Table of surface energy, mean nearest-neighbour distance, ionisation energy and electron affinity for films that contain gallium

For 9 films that contain gallium, I calculated the surface energy, mean nearest-neighbour distance, ionisation energy and electron affinity with PBE as implemented in VASP. The results are collected in the following table.

| crystal | crystal structure | film | surface energy (J/m²) | mean nearest-neighbour distance (Å) | ionisation energy (eV) | electron affinity (eV) |
|---|---|---|---|---|---|---|
| GaN(110) | zinc blende | 11.3 Å | 1.71 | 1.9331 | 5.734 | 4.3 |
| AlGaIn2N4(010) | Cm | 8.4 Å | 1.41 | 1.9522 | 5.384 | 4.5 |
| Ga2InN3(010) | Cm | 15.0 Å | 1.40 | 1.9768 | 5.238 | 4.5 |
| Al2GaP3(11-20) | P3m1 | 3.9 Å | 0.66 | 2.3015 | 5.892 | 3.7 |
| GaP(10-10) | wurtzite | 6.7 Å | 0.62 | 2.3212 | 5.326 | 3.8 |
| AlGaInP3(11-20) | P3m1 | 8.0 Å | 0.66 | 2.3870 | 5.468 | 4.0 |
| Al2GaIn2As5(11-20) | R3m | 8.4 Å | 0.51 | 2.5215 | 5.107 | 3.9 |
| Ga5Sb4As(100) | I-4m2 | 4.3 Å | 0.37 | 2.5906 | 4.797 | 4.1 |
| GaInSbAs(010) | Pmm2 | 15.4 Å | 0.39 | 2.6424 | 4.409 | 4.3 |

In this set, the mean nearest-neighbour distance is largest for GaInSbAs(010) and smallest for GaN(110). The mean nearest-neighbour distance and the surface energy mostly move in opposite directions in this table: a larger mean nearest-neighbour distance usually goes with a lower surface energy. For AlGaInP3(11-20) and GaP(10-10), the trend is reversed: AlGaInP3(11-20) has the larger mean nearest-neighbour distance of the two (2.3870 Å and 2.3212 Å), but the surface energy of AlGaInP3(11-20) (0.66 J/m²) is higher than that of GaP(10-10) (0.62 J/m²).